### Crystals of space group I-42m that contain selenium: minimum optical phonon frequency and lattice parameter a

The table lists minimum optical phonon frequency and lattice parameter a for 6 crystals of space group I-42m that contain selenium, calculated with r2SCAN in GPAW. Unlike the other columns, the mean atomic mass comes from the formula alone.

| crystal | min. optical phonon at Γ (cm⁻¹) | a (Å) | mean atomic mass (u) |
|---|---|---|---|
| NaMg2AlSe4 | 71.3 | 6.263 | 51.81 |
| ZnCu2GeSe4 | 62.6 | 5.578 | 72.62 |
| Cu2ZnSnSe4 | 59.1 | 5.690 | 78.38 |
| Mg2AlAgSe4 | 45.6 | 5.999 | 62.42 |
| InCd2AgSe4 | 30.7 | 6.145 | 95.42 |
| AlGaIn2Se4 | -48.1 | 8.134 | 80.28 |

The minimum optical phonon frequency is highest for NaMg2AlSe4, at 71.3 cm⁻¹, and lowest for AlGaIn2Se4, at -48.1 cm⁻¹. In most cases, the minimum optical phonon frequency decreases as the mean atomic mass increases. One exception is ZnCu2GeSe4 compared with Mg2AlAgSe4: its mean atomic mass is higher (72.62 u against 62.42 u), but its minimum optical phonon frequency is higher (62.6 cm⁻¹ against 45.6 cm⁻¹). Frequencies listed as negative are imaginary, which shows that the structure is not stable in this form. Some of these crystals exist only on paper, and calculations of this kind cannot show which of them can be made.